# Calculated lattice parameter a and density for crystals of space group P-4m2

Below are the lattice parameter a and density for 6 crystals of space group P-4m2, calculated with revPBE+D3(BJ) as implemented in GPAW. The mean atomic mass given in the table is derived from the formula alone.

| crystal | a (Å) | density (g/cm³) | mean atomic mass (u) |
|---|---|---|---|
| Ga4P3N | 3.7203 | 4.46 | 48 |
| In2AsP | 4.2210 | 5.25 | 84 |
| BeHgS2 | 3.6472 | 6.02 | 68 |
| Hg2SeS | 4.2645 | 7.75 | 128 |
| MgHgS2 | 4.1085 | 5.06 | 72 |
| CdHgS2 | 4.1561 | 6.20 | 94 |

Looking at the density, the extremes are Hg2SeS at 7.75 g/cm³ and Ga4P3N at 4.46 g/cm³. On the whole, a higher density goes along with a higher mean atomic mass in this set. One pair that goes against the trend is BeHgS2 and In2AsP. The density is 6.02 g/cm³ for BeHgS2 and 5.25 g/cm³ for In2AsP, while the mean atomic mass is 68 u and 84 u, so the mean atomic mass of BeHgS2 is lower despite its higher density. What makes In2AsP the less dense crystal, despite its heavier atoms, is its volume per atom of 26.5 Å³, compared with 18.9 Å³ for BeHgS2. Since density is mean atomic mass over volume per atom, the larger volume is the reason.